**Comparison of crystals of space group C2/m by calculated Young's moduli**

Calculations with MACE-MPA-0+D3(BJ) in MACE 0.3.16 were carried out for 10 crystals of space group C2/m. The resulting Young's moduli are summarized in the table. The mean atomic mass listed in the table is obtained from the formula alone, not from the calculations.

```
crystal       Young's modulus (GPa)  mean atomic mass (u)
HfPt2Se6                       48.5                   116
In4Se3S                        39.3                    91
LaAlAu2O4                      99.0                    78
Ca2MgHg3O6                     55.3                    67
RbK5Br6                        20.9                    63
ZrSn3S8                        65.5                    59
La2LuAlO6                     176.7                    58
ScInCu2O4                      98.8                    44
ScAlCu2O4                     156.3                    33
Sr4MgZnB4O12                  134.3                    31
```

Crystals with a higher mean atomic mass tend to have a lower Young's modulus. The tendency does not hold for HfPt2Se6 and RbK5Br6. With a mean atomic mass of 116 u, HfPt2Se6 exceeds RbK5Br6 (63 u), but its Young's modulus, 48.5 GPa, is higher than that of RbK5Br6, 20.9 GPa. Values of the Young's modulus range from 20.9 GPa for RbK5Br6 to 176.7 GPa for La2LuAlO6. When the table is divided into the 3 crystals that contain aluminium and the others, mean Young's moduli of 144.0 GPa and 66.1 GPa are found, respectively.